Values of maximum zone-centre phonon frequency without LO shift and Debye temperature were computed with GFN1-xTB in tblite 0.8.0 for 7 crystals that contain phosphorus. They are listed below.

| crystal | structure | max. phonon at Γ, no LO shift (cm⁻¹) | elastic Debye temperature (K) |
|---|---|---|---|
| Al6As3P2N | P31m | 459.09 | 382.9 |
| Al7AsP6 | Cm | 402.89 | 458.0 |
| Al3As2P | I-4m2 | 400.66 | 364.9 |
| Al4As3P | I-42m | 395.62 | 354.0 |
| Al4AsP3 | I-42m | 392.27 | 438.3 |
| AlGaIn6P8 | Pm | 377.52 | 289.8 |
| AlGa5As5P | Pm | 364.34 | 290.0 |

A higher maximum zone-centre phonon frequency without LO shift usually goes together with a higher Debye temperature in this table. One exception is Al3As2P. Its maximum zone-centre phonon frequency without LO shift is higher than that of Al4AsP3 (400.66 cm⁻¹ against 392.27 cm⁻¹), but its Debye temperature, 364.9 K, is lower than that of Al4AsP3, 438.3 K. With 459.09 cm⁻¹, Al6As3P2N has the highest maximum zone-centre phonon frequency without LO shift in the table, while AlGa5As5P has the lowest, 364.34 cm⁻¹.